Each row is one of 11 point defects in crystals that contain oxygen, and the columns give its change in volume per atom and distance to the site's neighbours as calculated with MACE-MPA-0 using MACE.

\begin{tabular}{lrrrr}
\hline
crystal & crystal structure & defect & change in volume (\%) & mean distance to neighbours (Å) \\
\hline
Cu2O & Cmme & Cl-doped, +2.4\% biaxial strain in the (110) plane, cell of 24 atoms & 5.627 & 2.21 \\
Al2SiO5 & Pnnm & Sn-doped, cell of 32 atoms & 3.359 & 2.11 \\
AlGaCu2O4 & P-6m2 & 16.7\% Cd & 3.231 & 2.26 \\
AlGaIn2O6 & R3 & Zr-doped, cell of 40 atoms & 3.189 & 2.11 \\
SrSnO3 & Pnma & 25\% In & 2.742 & 2.18 \\
HfZn2GeO6 & R3 & Nb-doped, cell of 40 atoms & 2.249 & 2.02 \\
TaVO5 & P4/nmm & Sn-doped, cell of 28 atoms & 2.047 & 1.94 \\
SrTiO3 & I4/mcm & Zn-doped, cell of 40 atoms & 1.141 & 2.07 \\
Na2TaNbO6 & R3 & N-doped, cell of 30 atoms & 0.792 & 2.00 \\
HfSiSn2O8 & C2/m & Ge-doped, cell of 36 atoms & -2.107 & 1.95 \\
Ca2SnO4 & Pbam & V-doped, cell of 28 atoms & -2.114 & 2.03 \\
\hline
\end{tabular}

As a rule, the larger the distance to the site's neighbours, the larger the change in volume per atom, though not without exceptions. One pair that goes against it is V-doped Ca2SnO4 (distance to the site's neighbours 2.03 Å, change in volume per atom −2.114 %) and Sn-doped TaVO5 (distance to the site's neighbours 1.94 Å, change in volume per atom 2.047 %). V-doped Ca2SnO4 has the larger distance to the site's neighbours, yet its change in volume per atom is smaller. With 1.94 Å and 1.95 Å, Sn-doped TaVO5 and Ge-doped HfSiSn2O8 are close in distance to the site's neighbours, yet their change in volume per atom is quite different, 2.047 % and −2.107 %.